Here you will find 14 single layers, each with its in-plane Young's modulus and mean nearest-neighbour distance as calculated in MACE at the MACE-MPA-0 level.

```
crystal      in-plane Young's modulus (N/m)  mean nearest-neighbour distance (Å)
Si                                    23.70                                 2.21
HfSeO                                 89.17                                 2.32
AlGa3TeSeS2                           53.73                                 2.44
ReSeS                                 33.83                                 2.44
CrSe2                                 20.42                                 2.48
NbWSe4                               100.89                                 2.58
InBiPF                                36.69                                 2.59
CoBr2                                 36.84                                 2.61
ZnBr2                                 17.80                                 2.66
PdBr2                                 26.76                                 2.67
HfSe2                                 63.06                                 2.71
ZrSe2                                 60.15                                 2.72
FeI2                                  23.22                                 2.85
BaIF                                  30.33                                 3.03
```

In this table, the mean nearest-neighbour distance and the in-plane Young's modulus show no clear relation. With a mean nearest-neighbour distance of 2.58 Å, NbWSe4 is very close to CoBr2 at 2.61 Å. In in-plane Young's modulus, however, the two are well apart, at 100.89 N/m and 36.84 N/m.